Using WC in SIESTA, we calculated the maximum zone-centre phonon frequency without LO shift, volume per atom and density of 10 crystals that contain cadmium, and the results are listed below. Unlike the other columns, the mean atomic mass comes straight from the formula rather than from the calculations.

\begin{tabular}{lrrrrr}
\hline
crystal & structure & max. phonon at Γ, no LO shift (cm⁻¹) & volume per atom (Å³) & mean atomic mass (u) & density (g/cm³) \\
\hline
Zn3CdO4 & Amm2 & 593 & 13.229 & 46.6 & 5.845 \\
Cd3BN3 & P4/mmm & 1668 & 13.328 & 55.7 & 6.943 \\
ZnCdO2 & P-4m2 & 510 & 13.952 & 52.4 & 6.242 \\
Al3Cd & P-6m2 & 309 & 17.637 & 48.3 & 4.551 \\
Zn2CdP2 & P-42m & 346 & 19.292 & 61.0 & 5.253 \\
Cd2PbSe2S & P-3m1 & 219 & 23.650 & 103.7 & 7.279 \\
MgCdS2 & R3m & 333 & 24.115 & 50.2 & 3.458 \\
Cd2PbS3 & Cmmm & 303 & 24.565 & 88.0 & 5.951 \\
KCdSb & P4/nmm & 150 & 31.234 & 91.1 & 4.843 \\
CdTe & wurtzite & 156 & 34.435 & 120.0 & 5.787 \\
\hline
\end{tabular}

Of all entries, CdTe has the largest volume per atom at 34.435 Å³, and Zn3CdO4 has the smallest volume per atom at 13.229 Å³. Crystals with a larger volume per atom tend to have a lower maximum zone-centre phonon frequency without LO shift, though there are exceptions.

Exceptions exist. Take Cd3BN3: its volume per atom, 13.328 Å³, is larger than that of Zn3CdO4, 13.229 Å³. Yet its maximum zone-centre phonon frequency without LO shift, 1668 cm⁻¹, is higher than that of Zn3CdO4, 593 cm⁻¹. A similar volume per atom does not guarantee a similar maximum zone-centre phonon frequency without LO shift. For Zn3CdO4 the values are 13.229 Å³ and 593 cm⁻¹, for Cd3BN3 they are 13.328 Å³ and 1668 cm⁻¹.